For 13 films that contain aluminium we calculated the ionisation energy, electron affinity and minimum direct gap with PBE0@PBE in GPAW. The values are set out in the following table. Before these calculations, all structures had been relaxed using r2SCAN.

```
crystal           crystal structure    film  ionisation energy (eV)  electron affinity (eV)  minimum direct gap (eV)
YAlO3(11-20)                   R-3c  10.5 Å                     8.2                     1.7                     6.54
Al2Si2O7(001)                  C2/c   4.4 Å                     7.9                     1.6                     6.27
Al2GaInN4(010)                   Cm   4.8 Å                     6.5                     3.5                     2.95
Al4As3P(010)                     Cm   7.9 Å                     6.3                     3.2                     3.15
Al4SbAs2P(11-20)               P3m1   4.1 Å                     6.3                     3.1                     3.40
AlAs(110)               zinc blende   6.0 Å                     6.2                     4.5                     1.91
AlGaIn2P4(010)                   Cm  10.1 Å                     6.1                     3.7                     2.80
Al2GaAs3(11-20)                P3m1   8.0 Å                     6.0                     3.6                     2.80
AlGaIn4N6(010)                   Cm   5.1 Å                     6.0                     4.0                     1.98
Ga3AlAs4(11-20)                P3m1  10.0 Å                     5.9                     3.3                     2.74
Al2SbP(11-20)                   R3m   8.3 Å                     5.8                     3.6                     2.56
InAlSb2(11-20)                 P3m1   8.9 Å                     5.5                     3.3                     2.50
Al2GaSb2As(010)                Imm2  19.1 Å                     5.5                     3.7                     1.96
```

A larger minimum direct gap tends to go with a smaller electron affinity, although not in every case. Compare AlGaIn2P4(010) with InAlSb2(11-20): minimum direct gap 2.80 eV against 2.50 eV, electron affinity 3.7 eV against 3.3 eV. Here the larger minimum direct gap comes with a larger electron affinity, contrary to the tendency. Of the crystals listed, YAlO3(11-20) has the largest minimum direct gap (6.54 eV) and AlAs(110) the smallest (1.91 eV).